The table below lists the mean nearest-neighbour distance and density of 10 crystals that contain phosphorus, which I calculated with PET-OMat-S in UPET. The mean atomic mass in the table is not a result of the calculations. It follows directly from the formula.

```
crystal    structure  mean atomic mass (u)  mean nearest-neighbour distance (Å)  density (g/cm³)
Li4PC2N3        Amm2                 12.48                               1.6144            1.407
AlGa3P4          R3m                 45.01                               2.3832            3.581
CaGaCuP2       I-4m2                 47.06                               2.5915            4.276
CuP2          P2_1/c                 41.83                               2.2311            4.307
Ga5As4P          I-4                 67.93                               2.4418            4.864
GaIn2SbP2       I4mm                 80.51                               2.6433            5.852
NbP        rock salt                 61.94                               2.5457            6.234
Zn2HgAsP        P4mm                 87.45                               2.5516            6.471
CeOs4P12        Im-3                 74.87                               2.3780            7.892
Hf3P2           Pnma                119.48                               2.6235           10.997
```

- Where the mean atomic mass is higher, the mean nearest-neighbour distance is mostly larger as well.
- Not every pair fits. For CeOs4P12 and CaGaCuP2 the mean atomic mass is 74.87 u and 47.06 u, the mean nearest-neighbour distance 2.3780 Å and 2.5915 Å, so CeOs4P12 has the smaller mean nearest-neighbour distance in spite of its higher mean atomic mass.
- If we sort the table by mean nearest-neighbour distance, Li4PC2N3 comes at one end with 1.6144 Å and GaIn2SbP2 at the other with 2.6433 Å.